Values of minimum direct gaps are given for 11 crystals that contain titanium. They were obtained from revTPSS calculations run in VASP. All calculations use structures previously relaxed with PBEsol. Mean atomic masses are derived from the formulas, not from the calculations.

| crystal | structure | minimum direct gap (eV) | mean atomic mass (u) |
|---|---|---|---|
| Ti2SnPbO6 | P4/mmm | 1.2 | 52 |
| Cs2TiBr2Cl4 | Imm2 | 1.8 | 68 |
| BaTi2PbO6 | Pmm2 | 2.2 | 54 |
| SrTi2PbO6 | Pmm2 | 2.3 | 49 |
| ZrHfTi2O8 | Pmm2 | 2.3 | 41 |
| HfTi2GeO8 | Pmm2 | 2.4 | 40 |
| CaTi2PbO6 | Pmm2 | 2.7 | 44 |
| ZrHfTi2O8 | P422 | 3.2 | 41 |
| Zr2HfTiO8 | I-4 | 3.6 | 45 |
| TiSiO4 | Ima2 | 3.9 | 23 |
| TiSi3O8 | P3m1 | 4.6 | 22 |

Crystals with a larger minimum direct gap tend to have a lower mean atomic mass. A deviation: Zr2HfTiO8 has minimum direct gap 3.6 eV and mean atomic mass 45 u, while HfTi2GeO8 has minimum direct gap 2.4 eV and mean atomic mass 40 u. Although the minimum direct gap of Zr2HfTiO8 is larger, its mean atomic mass is higher. Down the group, the minimum direct gap decreases at each step: CaTi2PbO6 2.7 eV, SrTi2PbO6 2.3 eV, BaTi2PbO6 2.2 eV. Within the table, the 4 crystals that contain lead show a mean minimum direct gap of 2.1 eV, compared with 3.1 eV for those that do not.